## Computed values of elastic constant C33, volume per atom and elastic constant C13 in crystals of space group P3m1

The table lists elastic constant C33, volume per atom and elastic constant C13 for 14 crystals of space group P3m1. All values were calculated with PET-OMat-S in UPET 0.3.1.

| crystal | C33 (GPa) | volume per atom (Å³) | C13 (GPa) |
|---|---|---|---|
| CdCu2O3 | 175.99 | 13.2 | 85.2 |
| MnZn2CdO4 | 173.49 | 14.0 | 84.8 |
| Ni2AuPtSi2 | 148.81 | 14.2 | 107.1 |
| Al3CoPt4 | 323.28 | 14.7 | 138.1 |
| TiMoSi | 218.99 | 16.1 | 122.5 |
| Al6Pt3Ir | 268.84 | 16.2 | 103.0 |
| InNi2Au2 | 150.08 | 16.3 | 88.0 |
| TaNbW | 306.63 | 18.0 | 155.8 |
| CoAgAu4Sn6 | 122.72 | 22.6 | 52.0 |
| Cd3SeS2 | 83.48 | 27.4 | 33.5 |
| Ga3In3Sb2As4 | 94.36 | 28.9 | 26.2 |
| Be2CdHgTe4 | 90.10 | 29.3 | 28.2 |
| Cd6TeSe5 | 70.78 | 30.9 | 28.8 |
| MnCdTe2 | 60.55 | 34.1 | 23.3 |

The volume per atom is largest for MnCdTe2 (34.1 Å³) and smallest for CdCu2O3 (13.2 Å³). Sorting by volume per atom gives a rough picture of the elastic constant C33. Crystals with a larger volume per atom mostly have a lower elastic constant C33.

TaNbW and Ni2AuPtSi2 are an example of an exception. Although the volume per atom of TaNbW is larger, at 18.0 Å³ against 14.2 Å³, its elastic constant C33 is higher, at 306.63 GPa against 148.81 GPa. Averaged over the 3 crystals that contain tellurium, the volume per atom is 31.4 Å³. Averaged over the others, it is 18.3 Å³. Al6Pt3Ir and InNi2Au2 have nearly the same volume per atom, 16.2 Å³ and 16.3 Å³. Their elastic constant C33 differs clearly, with 268.84 GPa for Al6Pt3Ir and 150.08 GPa for InNi2Au2.

Calculations of this kind do not establish that a crystal can be made. Some of the crystals here exist only on paper.